### Crystals of space group P3m1: minimum optical phonon frequency and elastic constant C44

Each row of the table is one of 12 crystals of space group P3m1, and the columns give its minimum optical phonon frequency and elastic constant C44. The numbers were calculated in the unnamed code with PBEsol.

```
crystal   min. optical phonon at Γ (cm⁻¹)  C44 (GPa)
SiGe2Sn3                             40.3       30.0
TaNb3CN3                             53.2       36.5
MgZn2O3                              54.9       40.3
NbSi3C4                              88.4       49.4
Si2Ge3C                              71.5       54.9
TaSi3C4                              83.0       67.9
MoSi3C4                             113.0      108.4
Si4SnC5                              98.4      123.1
Si4GeC5                             130.1      150.8
ZrMo3CN3                            132.3      229.5
TiMo3CN3                            138.4      255.8
NbMo3CN3                            138.9      276.5
```

The minimum optical phonon frequency ranges from 40.3 cm⁻¹ for SiGe2Sn3 to 138.9 cm⁻¹ for NbMo3CN3. Across the table, a higher elastic constant C44 tends to go with a higher minimum optical phonon frequency. Compare Si2Ge3C with NbSi3C4. Although Si2Ge3C has the higher elastic constant C44 (54.9 GPa, against 49.4 GPa), its minimum optical phonon frequency of 71.5 cm⁻¹ is lower than the 88.4 cm⁻¹ of NbSi3C4. These results do not establish that every crystal in the set can be made, and some of them exist only on paper.